The table below lists the change in volume per atom and substitution energy of 6 tellurium-doped crystals that contain bismuth, all calculated with PBEsol in VASP 6.6.1.

```
crystal     crystal structure                                                             defect  change in volume (%)  substitution energy (eV)
Bi2Se                I4_1/amd                                         Te-doped, cell of 24 atoms                 1.131                       0.2
Na3Bi                   Fm-3m                                         Te-doped, cell of 32 atoms                 0.866                      -0.7
Cs2AgBiBr6              Fm-3m                                         Te-doped, cell of 30 atoms                 0.461                       2.4
BaMg2Bi2                P-3m1                                         Te-doped, cell of 30 atoms                 0.217                      -0.5
CaMg2Bi2                P-3m1                                         Te-doped, cell of 30 atoms                 0.135                      -0.3
LuNiBi                  I-4m2  Te-doped, −1% biaxial strain in the (001) plane, cell of 24 atoms                -0.307                      -0.3
```

Of the crystals listed, Te-doped Bi2Se has the largest change in volume per atom (1.131 %), while the smallest change in volume per atom belongs to Te-doped LuNiBi (-0.307 %). Within this set, the substitution energy of a crystal gives little indication of its change in volume per atom.

All defects considered here are neutral. Their energies are given for atoms exchanged with the pure elements.